## Mean nearest-neighbour distance and maximum atomic spin moment, films that contain nickel

Mean nearest-neighbour distance and maximum atomic spin moment were calculated for 10 films that contain nickel with PBEsol in the unnamed code and are collected below.

| crystal | crystal structure | film | mean nearest-neighbour distance (Å) | max. spin moment of an atom (μB) |
|---|---|---|---|---|
| Mn5Ni2Pd3Ge5(10-10) | – | 10 Å, Ni at the surface | 2.462 | 3.6 |
| FeCoNi(100) | I4mm | 4.9 Å | 2.346 | 2.8 |
| CoNiPd(11-20) | P3m1 | 3.9 Å | 2.371 | 2.0 |
| CoNiRh2(001) | – | 8 Å, Ni at the surface | 2.513 | 1.9 |
| Co3Ni2Ir(10-10) | P-3m1 | 6.6 Å | 2.401 | 1.9 |
| NiWO4(001) | P2/c | 7.3 Å | 1.843 | 1.5 |
| Al4Co3Ni2Ru3(100) | P2/m | 6.1 Å | 2.431 | 1.2 |
| NiPd(110) | P4/mmm | 3.8 Å | 2.451 | 0.9 |
| Mg4NiO5(100) | C2/m | 4.3 Å | 1.912 | 0.8 |
| Ni2Ag2Au(100) | – | 8 Å, Au at the surface | 2.551 | 0.4 |

Range of mean nearest-neighbour distance: from 1.843 Å for NiWO4(001) to 2.551 Å for Ni2Ag2Au(100). Maximum atomic spin moment and mean nearest-neighbour distance show no consistent trend here.